The table lists the estimated Vickers hardness, longitudinal speed of sound and lattice parameter a of 18 crystals of space group P-4m2, calculated with GFN1-xTB in tblite.

| crystal | estimated Vickers hardness (GPa) | longitudinal speed of sound (km/s) | a (Å) |
|---|---|---|---|
| Al3AsP2 | 5 | 6.4 | 3.93 |
| Si7Sn | 6 | 6.8 | 4.02 |
| Ga3InAs4 | 4 | 4.2 | 4.10 |
| B2PN | 29 | 12.5 | 2.93 |
| Ge3C | 7 | 5.5 | 3.73 |
| GaInAs2 | 3 | 3.9 | 4.16 |
| AlIn5P6 | 4 | 5.0 | 4.19 |
| Si5Sn3 | 4 | 5.2 | 4.15 |
| GeC3 | 30 | 10.3 | 2.83 |
| SiGeC6 | 32 | 11.7 | 2.80 |
| GaAlAs2 | 4 | 4.7 | 4.02 |
| Ga3AlAs4 | 4 | 4.2 | 4.05 |
| AlGaIn2P4 | 5 | 5.4 | 4.08 |
| AlInP2 | 4 | 5.5 | 4.08 |
| Al4As3P | 5 | 5.6 | 3.94 |
| SiGeSn2 | 2 | 4.2 | 4.31 |
| SiGe3 | 5 | 5.3 | 4.07 |
| GaInAsP | 4 | 4.5 | 4.11 |

Broadly, longitudinal speed of sound and estimated Vickers hardness rise together, so a higher longitudinal speed of sound usually means a higher estimated Vickers hardness. Compare Al3AsP2 and Ge3C: the longitudinal speed of sound is 6.4 km/s against 5.5 km/s, so higher for Al3AsP2, but the estimated Vickers hardness of Al3AsP2, 5 GPa, is lower than the 7 GPa of Ge3C.

The highest longitudinal speed of sound belongs to B2PN (12.5 km/s), the lowest to GaInAs2 (3.9 km/s). Averaged over the 3 crystals that contain carbon, the longitudinal speed of sound is 9.2 km/s, against 5.6 km/s for the remainder.